### Density, formation energy, volume per atom and density of states near the Fermi level of crystals that contain vanadium

Let's start with the table. It has 9 crystals that contain vanadium, and the density, formation energy, volume per atom and density of states near the Fermi level for each come from calculations with MS2 in VASP.

```
crystal	structure	density (g/cm³)	formation energy (eV/atom)	volume per atom (Å³)	DOS within 0.2 eV of the Fermi level (states/eV per atom)
VWO4	I-4m2	8.0	-2.16	10.283	0.3
HfTaVN3	P3m1	12.2	-1.25	10.230	0.6
NbVN2	P-6m2	7.4	-1.22	9.689	0.1
VN	NiAs type	6.3	-1.14	8.583	0.4
MgVN2	P6_3/mmc	4.7	-1.06	9.089	0.2
VN	zinc blende	5.0	-0.81	10.809	1.1
Ta3VC4	Pm-3m	12.6	-0.51	10.585	0.4
V2AlC	P6_3/mmc	4.9	-0.51	11.857	0.6
V3Ga	Pm-3n	6.9	-0.23	13.334	1.7
```

The density of states near the Fermi level spans from 0.1 states/eV per atom for NbVN2 up to 1.7 states/eV per atom for V3Ga. A crystal with a larger volume per atom here usually also has a higher density of states near the Fermi level, though it isn't a strict rule. Against the trend, NbVN2 has a larger volume per atom than VN (NiAs type), 9.689 Å³ against 8.583 Å³, and a density of states near the Fermi level that is lower, 0.1 states/eV per atom against 0.4 states/eV per atom.